### Computed ionisation energy and surface energy of films with (11-20) faces that contain tellurium

Using the unnamed code with PBE, I obtained ionisation energy and surface energy for 13 films with (11-20) faces that contain tellurium. These are listed in the table.

```
crystal	crystal structure	film	ionisation energy (eV)	surface energy (J/m²)
Mg4TeSe3(11-20)	R3m	8.7 Å	5.81	0.37
CdPbTe2(11-20)	R-3m	6.7 Å	4.62	0.33
Cd3TeS2(11-20)	P-3m1	8.0 Å	5.07	0.32
GeSnTeSe(11-20)	R3m	19.1 Å	4.64	0.26
ZnCdTeSe(11-20)	R3m	15.3 Å	5.42	0.25
MgZn2Te3(11-20)	P3m1	8.9 Å	5.43	0.24
BeCdTeSe(11-20)	P3m1	12.5 Å	5.47	0.20
GeTe(11-20)	R3m	8.5 Å	4.77	0.20
Cd2TeSe(11-20)	R3m	9.1 Å	5.50	0.20
ZnCd3Te2Se2(11-20)	P3m1	6.7 Å	5.59	0.15
Hg5Te3Se2(11-20)	R3m	6.9 Å	5.11	0.12
Zn3Cd2Te2S3(11-20)	R3m	4.2 Å	5.74	0.12
CdHgTeS(11-20)	R3m	8.9 Å	5.42	0.10
```

Within this set, the ionisation energy does not follow the surface energy in any recognizable manner. I find the highest surface energy for Mg4TeSe3(11-20) (0.37 J/m²) and the lowest for CdHgTeS(11-20) (0.10 J/m²).